For 12 films that contain palladium, the density of states near the Fermi level, work function, mean nearest-neighbour distance and surface energy were calculated with r2SCAN, using VASP. The results are collected in the following table.

```
crystal        crystal structure    film  DOS within 0.2 eV of the Fermi level (states/eV per atom)  work function (eV)  mean nearest-neighbour distance (Å)  surface energy (J/m²)
NiPdSiGe(010)             Pmc2_1  11.8 Å                                                        0.5                 4.3                                2.357                  1.720
PdRuSiGe(100)               P2_1  14.4 Å                                                        0.3                 4.4                                2.469                  1.386
Lu2Pd2Pb(100)             P4/mbm  11.5 Å                                                        0.4                 3.2                                2.832                  1.228
Ag3Pd(11-20)               P-6m2   8.4 Å                                                        0.4                 4.3                                2.756                  1.226
Sr2AlPd2(100)               Fdd2   7.7 Å                                                        0.7                 2.9                                2.728                  0.912
PdAs2(001)                  Pa-3   9.0 Å                                                        0.5                 5.1                                2.445                  0.881
NiPdSi2(110)                Pmm2   4.6 Å                                                        0.3                 4.9                                2.335                  0.881
SrPd2As2(100)             I4/mmm   6.5 Å                                                        0.4                 3.9                                2.624                  0.877
In2Pd(010)                I4/mmm   3.7 Å                                                        0.5                 3.8                                2.741                  0.697
PdTeSe(11-20)               P3m1   7.9 Å                                                        0.5                 4.7                                2.578                  0.685
SrPd2BiP(110)               I4mm   4.4 Å                                                        0.5                 3.7                                2.529                  0.610
PdSe2(001)                  Pa-3   9.3 Å                                                        0.4                 5.0                                2.452                  0.264
```

- The largest work function in the table was that of PdAs2(001), 5.1 eV, and the smallest was that of Sr2AlPd2(100), 2.9 eV.
- Where the mean nearest-neighbour distance was larger, the work function was mostly smaller.
- An exception was found in Ag3Pd(11-20) and SrPd2BiP(110). Although the mean nearest-neighbour distance was larger for Ag3Pd(11-20) (2.756 Å) than for SrPd2BiP(110) (2.529 Å), the work function of Ag3Pd(11-20) was larger: 4.3 eV against 3.7 eV.
- The comparison of PdTeSe(11-20) with NiPdSiGe(010) gave one more exception. In spite of the larger mean nearest-neighbour distance of PdTeSe(11-20), 2.578 Å compared with 2.357 Å, its work function of 4.7 eV was larger than the 4.3 eV of NiPdSiGe(010).
- Averaged over the 3 crystals that contain strontium, the work function came to 3.5 eV, against 4.4 eV for the remaining crystals.
- The mean nearest-neighbour distance of Sr2AlPd2(100), 2.728 Å, lay close to that of In2Pd(010), 2.741 Å. Their work function, on the other hand, was clearly different: 2.9 eV against 3.8 eV.